## Distance to the site's neighbours and change in volume per atom across iron-doped crystals

This page collects the calculated distance to the site's neighbours and change in volume per atom of 12 iron-doped crystals, obtained with CHGNet 0.3.0+D3(BJ) in the chgnet package.

| crystal | crystal structure | defect | mean distance to neighbours (Å) | change in volume (%) |
|---|---|---|---|---|
| Ga4Te3S | P3m1 | Fe-doped, −2% biaxial strain in the (0001) plane, cell of 32 atoms | 2.421 | -2.01 |
| Mo2SeS3 | Imm2 | Fe-doped, cell of 24 atoms | 2.406 | -0.75 |
| WMo3Se3S5 | Pm | Fe-doped, cell of 24 atoms | 2.387 | -0.74 |
| GaIn3As4 | P-43m | Fe-doped, cell of 32 atoms | 2.296 | -1.22 |
| AlInAsP | P3m1 | Fe-doped, cell of 36 atoms | 2.174 | -1.45 |
| KMnF3 | cubic perovskite | Fe-doped, cell of 40 atoms | 2.089 | -0.71 |
| BaZrO3 | cubic perovskite | Fe-doped, cell of 40 atoms | 2.071 | -1.48 |
| KNiF3 | cubic perovskite | Fe-doped, cell of 30 atoms | 2.053 | 1.66 |
| BaSrTi2O6 | Pmm2 | Fe-doped, cell of 40 atoms | 2.033 | 0.33 |
| Sr2NiWO6 | I4/m | Fe-doped, cell of 40 atoms | 2.029 | 0.08 |
| Al5BN6 | R3 | Fe-doped, cell of 48 atoms | 1.918 | 0.11 |
| MgVO3 | Cmcm | Fe-doped, cell of 40 atoms | 1.746 | 0.22 |

Crystals with a larger change in volume per atom mostly have a smaller distance to the site's neighbours. Not all crystals follow this. Fe-doped WMo3Se3S5 has a larger change in volume per atom than Fe-doped BaZrO3 (-0.74 % against -1.48 %) but a larger distance to the site's neighbours (2.387 Å against 2.071 Å). Crystals that contain sulfur (3 in the table) average 2.405 Å in distance to the site's neighbours, the rest 2.045 Å. Of all entries, Fe-doped Ga4Te3S has the largest distance to the site's neighbours (2.421 Å) and Fe-doped MgVO3 the smallest distance to the site's neighbours (1.746 Å).